For 21 films that contain lithium we calculated the surface energy, work function and mean nearest-neighbour distance with PBE, using VASP, and the results are collected in the table below.

```
crystal	crystal structure	film	surface energy (J/m²)	work function (eV)	mean nearest-neighbour distance (Å)
CaLiMg2(110)	P4/mmm	5.1 Å	0.519	2.85	3.14
Li2Zn(11-20)	R3m	5.7 Å	0.489	2.93	2.63
LiZn(111)	Fd-3m	14.2 Å	0.692	2.94	2.63
LiMg2(10-10)	R32	6.3 Å	0.664	3.32	3.04
LiAg(110)	CsCl type	13.4 Å	0.609	3.47	2.72
LiSc2Pt(110)	Heusler	7.0 Å	1.231	3.56	2.79
Li3Mg2(100)	C2/m	14.4 Å	0.781	3.64	2.92
Li2PtSb(110)	F-43m	4.5 Å	0.551	3.67	2.59
LiCu3(100)	I4/mmm	9.1 Å	1.086	3.75	2.50
LiInCdNi(110)	F-43m	6.8 Å	0.823	3.99	2.72
LiPt(11-20)	WC type	4.1 Å	1.535	4.06	2.65
LiPd2Sn(110)	Heusler	4.5 Å	0.830	4.09	2.69
LiPd2Sb(110)	Heusler	9.0 Å	0.692	4.15	2.68
LiNiP(100)	P4/nmm	7.5 Å	0.911	4.34	2.32
LiCoO2(11-20)	R-3m	7.1 Å	2.102	4.38	1.92
LiPt2Sn(10-10)	P6_3/mmc	11.7 Å	1.133	4.57	2.67
LiFeO2(001)	I4_1/amd	6.3 Å	0.509	4.63	2.02
LiNiO2(001)	I4_1/amd	8.3 Å	1.167	4.90	1.93
Li2GaPTe(110)	P4/mmm	5.1 Å	0.284	5.01	2.56
Li2IrReO6(11-20)	R-3	10.3 Å	1.162	5.56	1.89
LiNiIO6(11-20)	P312	5.0 Å	1.191	6.91	1.83
```

On the whole, crystals with a larger mean nearest-neighbour distance tend to have a smaller work function, although the trend is not without exceptions. A counterexample is LiInCdNi(110), whose mean nearest-neighbour distance (2.72 Å) is larger than that of Li2Zn(11-20) (2.63 Å) but whose work function (3.99 eV) is larger than the value for Li2Zn(11-20) (2.93 eV). Li2Zn(11-20) and LiPt2Sn(10-10) have nearly the same mean nearest-neighbour distance (2.63 Å and 2.67 Å), yet their work function differs clearly, 2.93 eV against 4.57 eV. At one end of the range sits CaLiMg2(110), whose mean nearest-neighbour distance is 3.14 Å, and at the other end sits LiNiIO6(11-20), with 1.83 Å.